**Formation energy and mean nearest-neighbour distance of crystals that contain silicon: calculated values**

For 11 crystals that contain silicon, the formation energy and mean nearest-neighbour distance were computed at the PBE level with CP2K. The values are given in the table.

```json
[
  {"crystal": "ZrPtSi (half-Heusler)", "formation energy (eV/atom)": -1.0478, "mean nearest-neighbour distance (Å)": 2.65},
  {"crystal": "Al3Mo3Si2Ge (C2)", "formation energy (eV/atom)": -0.3354, "mean nearest-neighbour distance (Å)": 2.59},
  {"crystal": "ZrTaVSi6 (P2)", "formation energy (eV/atom)": -0.4763, "mean nearest-neighbour distance (Å)": 2.56},
  {"crystal": "TaSi (I-4m2)", "formation energy (eV/atom)": 0.1511, "mean nearest-neighbour distance (Å)": 2.54},
  {"crystal": "Pt2Si (P6_3/mmc)", "formation energy (eV/atom)": -0.3979, "mean nearest-neighbour distance (Å)": 2.52},
  {"crystal": "SiGeSn (C2/m)", "formation energy (eV/atom)": 0.0867, "mean nearest-neighbour distance (Å)": 2.47},
  {"crystal": "CoPtSiGe (P4mm)", "formation energy (eV/atom)": -0.2508, "mean nearest-neighbour distance (Å)": 2.45},
  {"crystal": "NiPdPt4Si3 (Pm)", "formation energy (eV/atom)": -0.6148, "mean nearest-neighbour distance (Å)": 2.41},
  {"crystal": "CoSi2 (Cmce)", "formation energy (eV/atom)": -0.3665, "mean nearest-neighbour distance (Å)": 2.35},
  {"crystal": "Ta2Si2Ge3C (Cmm2)", "formation energy (eV/atom)": 0.2297, "mean nearest-neighbour distance (Å)": 2.29},
  {"crystal": "BaSiO3 (Amm2)", "formation energy (eV/atom)": -2.6294, "mean nearest-neighbour distance (Å)": 1.88}
]
```

The extremes of the mean nearest-neighbour distance were 2.65 Å for ZrPtSi and 1.88 Å for BaSiO3. No clear relation between the formation energy and the mean nearest-neighbour distance was found in this table.